# Minimum optical phonon frequencies of crystals of space group R-3c, as calculated

For 8 crystals of space group R-3c we calculated the minimum optical phonon frequencies with MACE-MPA-0 in MACE, and the table collects the results. The mean atomic mass is just the formula's atomic masses averaged, so it is not an output of the calculations.

| crystal | mean atomic mass (u) | min. optical phonon at Γ (cm⁻¹) |
|---|---|---|
| YScO3 | 36.4 | -173 |
| ScBiO3 | 60.4 | -147 |
| LiNbS3 | 39.2 | -143 |
| Mg4PdO6 | 27.2 | -96 |
| Cs6I4O | 120.1 | 16 |
| Ga2S3 | 47.1 | 57 |
| In2S3 | 65.2 | 57 |
| Al2S3 | 30.0 | 160 |

Sorting by mean atomic mass tells you little about the minimum optical phonon frequency. The two don't follow each other in any obvious way in this set. If we split the table, the 4 crystals that contain sulfur average 33 cm⁻¹ in minimum optical phonon frequency, and the others average -100 cm⁻¹. The minimum optical phonon frequency is highest for Al2S3 (160 cm⁻¹) and lowest for YScO3 (-173 cm⁻¹).

One thing to watch for in this table: a negative frequency is how the code reports an imaginary one. If you see it, the structure isn't stable in this form.